Computed density and density of states at the Fermi level across crystals of two elements

Table of density and density of states at the Fermi level, calculated with r2SCAN+rVV10 in the unnamed code, covering 10 crystals of two elements. The mean atomic mass is not a calculated result but follows from the formula.

```
crystal,density (g/cm³),mean atomic mass (u),DOS at the Fermi level (states/eV per atom)
InS (P6_3/mmc),4.614,73.4,0.506
InS (NiAs type),5.517,73.4,0.311
ZrC (rock salt),6.590,51.6,0.135
ZrC (NiAs type),6.608,51.6,0.149
AlRh (WC type),7.794,64.9,0.690
Cd4N (Pm-3m),7.970,92.7,0.429
Ag2O (CdI2 type),9.213,77.2,0.621
NiCu (R-3m),9.468,61.1,0.747
CoRh (WC type),10.798,80.9,0.743
CuRh (WC type),10.830,83.2,0.970
```

Range of density of states at the Fermi level: from 0.135 states/eV per atom for ZrC (rock salt) up to 0.970 states/eV per atom for CuRh. The density broadly follows the density of states at the Fermi level: a higher density of states at the Fermi level usually comes with a higher density.

InS (P6_3/mmc) goes against this: its density of states at the Fermi level is higher than that of ZrC (NiAs type) (0.506 states/eV per atom against 0.149 states/eV per atom), yet its density of 4.614 g/cm³ is lower than the 6.608 g/cm³ of ZrC (NiAs type). The 3 crystals that contain rhodium have a mean density of states at the Fermi level of 0.801 states/eV per atom, the others one of 0.414 states/eV per atom.